Here I have collected mean nearest-neighbour distance, bulk modulus and formation energy for 13 crystals of space group P4mm. All values were calculated with SevenNet-l3i5, using SevenNet.

| crystal | mean nearest-neighbour distance (Å) | bulk modulus (GPa) | formation energy (eV/atom) |
|---|---|---|---|
| Zn2Fe3Co3C2 | 2.015 | 190.5 | -0.0570 |
| FeCoPt6 | 2.727 | 244.4 | -0.0800 |
| Co3Ni3Pt2 | 2.546 | 239.9 | -0.0911 |
| MnFeNi3Pt3 | 2.547 | 267.5 | -0.1331 |
| AlCoNiRe | 2.492 | 272.3 | -0.1809 |
| WMoSi2Ge2 | 2.666 | 211.7 | -0.2245 |
| ScHf3Al12 | 2.840 | 99.2 | -0.4243 |
| TiAlPtW | 2.688 | 198.4 | -0.5566 |
| Al3NiIrRu | 2.559 | 198.6 | -0.7866 |
| Mg2ZnHgO4 | 2.097 | 111.2 | -1.6015 |
| TiSnPb2O6 | 2.073 | 97.6 | -1.8450 |
| CaTaNO2 | 2.053 | 101.5 | -2.3100 |
| HfTi2Pb3O9 | 2.039 | 56.7 | -2.3905 |

In most pairs of crystals, the one with the higher formation energy also has the higher bulk modulus. Zn2Fe3Co3C2 and AlCoNiRe go against this tendency. Zn2Fe3Co3C2 has the higher formation energy (-0.0570 eV/atom against -0.1809 eV/atom), yet its bulk modulus is lower (190.5 GPa against 272.3 GPa). The bulk modulus is highest for AlCoNiRe, with 272.3 GPa, and lowest for HfTi2Pb3O9, with 56.7 GPa.